### Degree of spin polarisation near the Fermi level, maximum atomic spin moment and density of states near the Fermi level of crystals that contain nitrogen

For 11 crystals that contain nitrogen, the table reports the degree of spin polarisation near the Fermi level, maximum atomic spin moment and density of states near the Fermi level. These are calculated values: VASP 6.6.1 was used with TPSS throughout. Before these calculations, all structures were relaxed with a different method, PBEsol. The mean atomic mass needs no calculation. It is given by the formula of each crystal.

| crystal | structure | mean atomic mass (u) | degree of spin polarisation (%) | max. spin moment of an atom (μB) | DOS within 0.2 eV of the Fermi level (states/eV per atom) |
|---|---|---|---|---|---|
| ZrHfVN3 | Imm2 | 60.4 | 11.4 | 1.4 | 0.36 |
| TiVCN | P3m1 | 31.2 | 14.5 | 0.4 | 0.77 |
| Zr2VN3 | Immm | 45.9 | 15.9 | 1.4 | 0.39 |
| CoPb2N2 | I4/mmm | 100.3 | 24.0 | 1.8 | 0.54 |
| ZrHf2Cr2N5 | R3m | 62.2 | 35.9 | 2.4 | 0.25 |
| Cr4CN3 | Cmmm | 32.8 | 46.6 | 2.1 | 0.74 |
| Fe3PdN | Pm-3m | 57.6 | 64.0 | 2.6 | 0.76 |
| Ta2CrN3 | P-6 | 76.0 | 67.0 | 1.4 | 0.31 |
| VZn4N4 | P-43m | 40.9 | 78.6 | 0.9 | 0.32 |
| Pr3InN | Pm-3m | 110.3 | 80.1 | 2.0 | 2.81 |
| MnBeN2 | P6_3/mmc | 23.0 | 96.4 | 1.1 | 0.34 |

The highest degree of spin polarisation near the Fermi level in the table belongs to MnBeN2, at 96.4 %. The lowest belongs to ZrHfVN3, at 11.4 %. Knowing the density of states near the Fermi level of a crystal in this set does not tell you much about its degree of spin polarisation near the Fermi level. If the table is split into the 3 crystals that contain zirconium and the rest, the mean degree of spin polarisation near the Fermi level is 21.1 % for the first group and 58.9 % for the second. TiVCN and Fe3PdN have nearly the same density of states near the Fermi level (0.77 states/eV per atom and 0.76 states/eV per atom), but clearly different values of the degree of spin polarisation near the Fermi level: 14.5 % and 64.0 %. The calculations say nothing about whether all of these crystals can be made, and a few of them exist only on paper.